**Computed gap between filled and empty levels and maximum atomic spin moment of point defects in crystals that contain oxygen**

This table collects calculated gap between filled and empty levels and maximum atomic spin moment for 10 point defects in crystals that contain oxygen. The calculations used r2SCANh and were carried out in VASP 6.6.1. All structures had previously been relaxed with PBEsol.

```
crystal,crystal structure,defect,gap between filled and empty levels (eV),max. spin moment of an atom (μB)
MnSO4,Cmcm,12.5% N,0.000,4.271
Li3CrO4,Pmn2_1,12.5% F,1.404,1.827
Ba3Ta2NiO9,P-3m1,"O vacancy (next to 2 Ta), cell of 29 atoms",0.567,1.705
Mg2SnO4,spinel,"V-doped, cell of 28 atoms",0.676,0.933
Si2SnO6,C2,"N-doped, cell of 36 atoms",2.307,0.592
Ta2O5,Pmmn,5% N,0.879,0.563
Mg2TiO4,Imma,"Mg vacancy (4-fold site), cell of 27 atoms",0.000,0.510
Li2TiO3,Immm,"Ti vacancy, cell of 29 atoms",0.000,0.501
PbTiO3,P4mm,25% Bi,1.101,0.222
MgZnO2,I-42d,"25% Li, +0.75% biaxial strain in the (001) plane",0.000,0.157
```

The largest and smallest values of maximum atomic spin moment are found for MnSO4 with 12.5% N (4.271 μB) and MgZnO2 with 25% Li (0.157 μB) respectively. No consistent trend links the gap between filled and empty levels to the maximum atomic spin moment across these crystals.